# Young's modulus and bulk modulus of crystals that contain tellurium

Logged here are 14 crystals that contain tellurium with their Young's modulus and bulk modulus, computed at the PET-MAD-S 1.6+D3(BJ) level using UPET. Mean atomic masses are worked out from the formulae alone and are not part of the computed results.

```
crystal      structure  Young's modulus (GPa)  bulk modulus (GPa)  mean atomic mass (u)
Zn2TeSe            R3m                     68                55.4                  84.3
WMoTeS3             Cm                     81                53.3                  83.9
Zn4Te3Se           R3m                     65                51.9                  90.4
Zn5Hg2Te6Se       Imm2                     54                47.8                 112.3
MgZnCd2Te4         I-4                     41                41.6                 103.1
MgCdHgTe3         C222                     31                39.8                 120.0
Sb2TeSeS          P2/m                     50                36.1                  96.4
Bi4TeSe5           R3m                     48                34.6                 135.8
Hf4TeSe6S           Pm                     53                31.5                 112.3
ScBi2SbTe6          Cm                     46                30.3                 135.0
BiSb3Te4Se2         Cm                     43                28.2                 124.3
Ga5InTe6            Cm                     39                24.3                 102.4
BiSb3Te3S3          Cm                     26                24.2                 105.3
Al4Te2SeS           P3                     37                23.6                  59.3
```

Where the bulk modulus is higher, the Young's modulus is mostly higher as well, though not in every case. Compare MgZnCd2Te4 and Hf4TeSe6S. Although MgZnCd2Te4 has the higher bulk modulus (41.6 GPa, with 31.5 GPa for Hf4TeSe6S), its Young's modulus is lower, at 41 GPa against 53 GPa.

A further case: MgCdHgTe3 has a higher bulk modulus than ScBi2SbTe6 (39.8 GPa as opposed to 30.3 GPa), and yet the Young's modulus of MgCdHgTe3, 31 GPa, is lower than that of ScBi2SbTe6, 46 GPa. For bulk modulus, the extremes are Zn2TeSe at 55.4 GPa and Al4Te2SeS at 23.6 GPa, the former being the highest and the latter the lowest in the set.